## Surface energy, work function and density of states near the Fermi level of films that contain nickel

This screening covered 18 films that contain nickel. Their surface energy, work function and density of states near the Fermi level were computed with PBE in VASP 6.6.1 and are collected in the table.

```
crystal           crystal structure    film  surface energy (J/m²)  work function (eV)  DOS within 0.2 eV of the Fermi level (states/eV per atom)
Ni3Pt(100)                     C2/m   8.5 Å                    1.8                 5.2                                                        1.7
VNi2(100)                      Immm   5.1 Å                    2.6                 4.4                                                        1.6
FeNi4(100)                     C2/m   7.2 Å                    2.3                 4.8                                                        1.4
Ni3W2Si(10-10)             P6_3/mmc   4.1 Å                    2.8                 4.5                                                        1.3
Ni3S2(0001)                     R32   7.1 Å                    1.2                 5.3                                                        1.1
Fe3Ni2(100)                    C2/m  17.4 Å                    2.1                 4.6                                                        1.0
NiPdBi2(10-10)                P-3m1   7.4 Å                    0.7                 4.3                                                        0.9
ZrHfNiP(010)                 P2_1/m   7.2 Å                    2.0                 3.6                                                        0.8
LaNiSnH2(11-20)            P6_3/mmc   4.4 Å                    1.0                 3.9                                                        0.7
La2InNi2(101)                P4/mbm   6.9 Å                    1.0                 3.0                                                        0.7
ZrNiP2(100)                  P4/nmm   5.4 Å                    1.6                 4.3                                                        0.7
Al3CoNiAg(11-20)               P3m1   6.3 Å                    1.3                 4.7                                                        0.7
MnNi(110)                    P4/mmm  10.2 Å                    1.7                 4.6                                                        0.7
Ni3Sn2Sb2(110)                 C2/m   7.7 Å                    0.8                 4.4                                                        0.6
AlNi2Sb(110)                   Pmm2   7.2 Å                    0.6                 4.4                                                        0.5
NiPdSiGe(100)                Pmn2_1   3.4 Å                    1.1                 4.6                                                        0.5
NiPdSi2(100)                   P2_1   4.5 Å                    0.8                 4.7                                                        0.4
NiSi2(110)                 fluorite  11.5 Å                    1.1                 4.6                                                        0.3
```

Of all the crystals in the table, Ni3S2(0001) has the largest work function (5.3 eV) and La2InNi2(101) has the smallest work function (3.0 eV). We see no consistent pattern linking work function to surface energy among these crystals.